The table lists distance to the site's neighbours and change in volume per atom for 11 point defects in crystals that contain phosphorus, calculated with r2SCAN+SOC in the unnamed code.

\begin{tabular}{lrrrr}
\hline
crystal & crystal structure & defect & mean distance to neighbours (Å) & change in volume (\%) \\
\hline
YP5 & P2\_1/m & Hf-doped, cell of 36 atoms & 2.84 & -2.619 \\
Ti2SbP & P6\_3/mmc & Ge-doped, cell of 32 atoms & 2.71 & -1.109 \\
InP & zinc blende & Y-doped, cell of 32 atoms & 2.69 & 1.380 \\
TaP & I4\_1md & Hf-doped, cell of 36 atoms & 2.57 & 0.676 \\
AuPS4 & I-4 & Hg-doped, cell of 24 atoms & 2.55 & 3.287 \\
Ga2AsP & P-4m2 & 12.5\% Hg & 2.51 & 2.394 \\
CdSnP2 & I-42d & Ga-doped, cell of 32 atoms & 2.40 & -0.703 \\
ZnGeP2 & I-42d & Ga-doped, cell of 40 atoms & 2.37 & 0.304 \\
Al4PN3 & P3m1 & S-doped, cell of 32 atoms & 2.29 & -0.134 \\
CuAg2PSe4 & I-4 & Si-doped, cell of 40 atoms & 2.29 & -0.011 \\
ZnAlPS & R3m & B-doped, cell of 64 atoms & 2.03 & -1.316 \\
\hline
\end{tabular}

Of all entries, Hg-doped AuPS4 has the largest change in volume per atom, 3.287 %, and Hf-doped YP5 the smallest change in volume per atom, -2.619 %. In this set, the distance to the site's neighbours shows no clear dependence on the change in volume per atom.